Calculated mean nearest-neighbour distance and elastic constant C44 for crystals that contain nickel

The table below lists 11 crystals that contain nickel with their mean nearest-neighbour distance and elastic constant C44, all calculated with PBEsol in the unnamed code.

| crystal | structure | mean nearest-neighbour distance (Å) | C44 (GPa) |
|---|---|---|---|
| Hf2Ni3S2 | R-3m | 2.34 | 53.9 |
| AlNiAg | I4mm | 2.51 | 84.4 |
| Zn3Ni | Cu3Au type | 2.60 | 79.7 |
| AlNi5As | P4/mmm | 2.36 | 114.8 |
| Al3Ni2Rh | P-3m1 | 2.50 | 46.0 |
| Nb2CoNi2Si4 | P3m1 | 2.35 | 73.3 |
| V2CoNi2Si4 | P3m1 | 2.32 | 88.6 |
| ScNi2 | cubic Laves | 2.55 | 88.1 |
| Ta2Ni3 | P4/nmm | 2.57 | 101.1 |
| NiAg | R-3m | 2.66 | 51.2 |
| Al2NiAg | Heusler | 2.61 | 76.7 |

Among these crystals, AlNi5As has the highest elastic constant C44, at 114.8 GPa, and Al3Ni2Rh the lowest elastic constant C44, at 46.0 GPa. Knowing the mean nearest-neighbour distance of a crystal here tells us little about its elastic constant C44.